# Crystals of space group P4/mmm that contain sulfur, calculated bulk modulus and volume per atom

This table holds calculated bulk modulus and volume per atom for 6 crystals of space group P4/mmm that contain sulfur. The calculations used AM05 and were run in SIESTA 5.4.2. The mean atomic mass is not a calculated result. It follows from the formula.

| crystal | bulk modulus (GPa) | mean atomic mass (u) | volume per atom (Å³) |
|---|---|---|---|
| LiInS | 32 | 51 | 22.02 |
| TiSF2 | 98 | 29 | 17.56 |
| ZrSF2 | 89 | 40 | 21.24 |
| Y2PS | 97 | 60 | 21.22 |
| Pb2SeS | 53 | 131 | 27.81 |
| HfSF2 | 104 | 62 | 20.48 |

HfSF2 has the highest bulk modulus in the table, at 104 GPa. LiInS has the lowest, at 32 GPa. Crystals with a higher bulk modulus mostly have a smaller volume per atom. Compare Pb2SeS with LiInS. The bulk modulus is 53 GPa for Pb2SeS and 32 GPa for LiInS. The volume per atom is 27.81 Å³ for Pb2SeS and 22.02 Å³ for LiInS, so Pb2SeS has the larger volume per atom despite its higher bulk modulus. The 3 crystals that contain fluorine have a mean bulk modulus of 97 GPa. The others have a mean of 61 GPa. Down the group, with only one element changed, the bulk modulus changes direction along the way: TiSF2 98 GPa, ZrSF2 89 GPa, HfSF2 104 GPa.